# Computed elastic constant C11, elastic constant C12 and lattice parameter a of crystals with the zinc-blende structure

For 9 crystals with the zinc-blende structure, the elastic constant C11, elastic constant C12 and lattice parameter a given below were calculated with r2SCAN using VASP 6.6.1.

| crystal | C11 (GPa) | C12 (GPa) | a (Å) |
|---|---|---|---|
| CdS | 73.4 | 55 | 5.8836 |
| AlAs | 117.6 | 56 | 5.6765 |
| InAs | 82.3 | 45 | 6.1098 |
| ZnS | 103.2 | 64 | 5.3891 |
| MgS | 76.6 | 53 | 5.6527 |
| CdTe | 51.7 | 35 | 6.5581 |
| TiC | 204.3 | 153 | 4.7232 |
| CuI | 56.7 | 38 | 6.0195 |
| PdSi | 98.5 | 108 | 5.4120 |

Of all entries, the highest elastic constant C12 belongs to TiC (153 GPa) and the lowest elastic constant C12 to CdTe (35 GPa). In most pairs of crystals, the one whose lattice parameter a is larger has the lower elastic constant C12. Take CdS and MgS. The lattice parameter a of CdS is larger, 5.8836 Å against 5.6527 Å, but its elastic constant C12, 55 GPa, is higher than that of MgS, 53 GPa.